# Results for crystals that contain selenium: band gap and formation energy

For 7 crystals that contain selenium, the table shows the band gap and formation energy. These were obtained from PBE+D3(BJ) calculations in Quantum ESPRESSO. The column with the mean atomic mass is not a computed result. It is derived from the formula.

```
crystal	structure	mean atomic mass (u)	band gap (eV)	formation energy (eV/atom)
Ga2SeS	P3m1	63	1.12	-0.6351
AlInTeSe	Pm	87	0.63	-0.4120
Bi2Sb2Se3S3	Cm	99	0.16	-0.3811
SnSeS	P2_1/m	77	0.61	-0.4482
BiSe	P2_1/c	144	0.00	-0.1947
P2Se2O	P4/nmm	47	0.00	-0.1124
InCuP2Se6	P-31c	71	0.15	-0.1864
```

If only the 3 crystals that contain sulfur are counted, the mean band gap is 0.63 eV. The other crystals give a mean of 0.20 eV. In most cases, a larger band gap goes with a lower formation energy. Compare AlInTeSe with SnSeS. The band gap is larger for AlInTeSe (0.63 eV) than for SnSeS (0.61 eV). Still, the formation energy of AlInTeSe is higher, at −0.4120 eV/atom against −0.4482 eV/atom.